For 10 crystals of the Cu3Au type, mean nearest-neighbour distance and elastic constant C44 were calculated with PW91, using SIESTA. The results are tabulated below.

```
crystal,mean nearest-neighbour distance (Å),C44 (GPa)
YIn3,3.29,24.5
ScIn3,3.21,19.8
TaAg3,2.94,53.9
Ti3Au,2.88,28.6
AgPt3,2.83,77.2
ZnPt3,2.78,89.5
TaIr3,2.77,248.0
TaRu3,2.76,173.7
LiPt3,2.74,102.2
Mn3Si,2.54,135.0
```

Elastic constant C44 is highest for TaIr3, at 248.0 GPa, and lowest for ScIn3, at 19.8 GPa. As a rule, the elastic constant C44 is lower in crystals whose mean nearest-neighbour distance is larger. The tendency does not hold for TaIr3 and LiPt3. Despite a larger mean nearest-neighbour distance (2.77 Å against 2.74 Å), TaIr3 has a higher elastic constant C44, 248.0 GPa against 102.2 GPa. Averaged over the 3 crystals that contain tantalum, elastic constant C44 is 158.5 GPa. Over the remaining crystals it is 68.1 GPa.